**Comparison of crystals of space group R32 by density, volume per atom and formation energy**

We calculate density, volume per atom and formation energy for 14 crystals of space group R32 with MACE-MPA-0, using MACE 0.3.16, and list them below. The formula alone fixes the mean atomic mass, so no calculation enters that column.

```
crystal    mean atomic mass (u)  density (g/cm³)  volume per atom (Å³)  formation energy (eV/atom)
SnPbO3                    74.78            8.041                  15.4                      -1.461
LaSn2PbO6                 67.95            7.725                  14.6                      -2.007
YAuO3                     66.77            7.700                  14.4                      -1.631
SrLu2SnO6                 65.23            7.324                  14.8                      -2.844
Nb3V3Si2                  60.96            6.833                  14.8                      -0.381
HfZnO3                    58.37            8.087                  12.0                      -2.761
LaScIn2O6                 50.95            6.149                  13.8                      -2.524
LaSc2InO6                 43.96            5.520                  13.2                      -3.091
CaZrRu2O6                 42.94            6.321                  11.3                      -1.986
SrSc2ZrO6                 36.48            4.670                  13.0                      -3.345
YScO3                     36.37            4.495                  13.4                      -3.641
SrTi3O6                   32.72            4.702                  11.6                      -2.985
CuSiO3                    27.93            5.124                   9.0                      -1.770
AgP2HO6                   26.68            5.295                   8.4                      -0.837
```

Across the table, volumes per atom and mean atomic masses mostly rise together. Not every pair follows the rule. The volume per atom of YScO3 is larger than that of HfZnO3, 13.4 Å³ against 12.0 Å³, yet its mean atomic mass, 36.37 u, is lower than that of HfZnO3, 58.37 u. The volume per atom is largest for SnPbO3, at 15.4 Å³, and smallest for AgP2HO6, at 8.4 Å³. Of the crystals listed, 3 contain tin. Their mean volume per atom is 14.9 Å³, that of the others 12.3 Å³.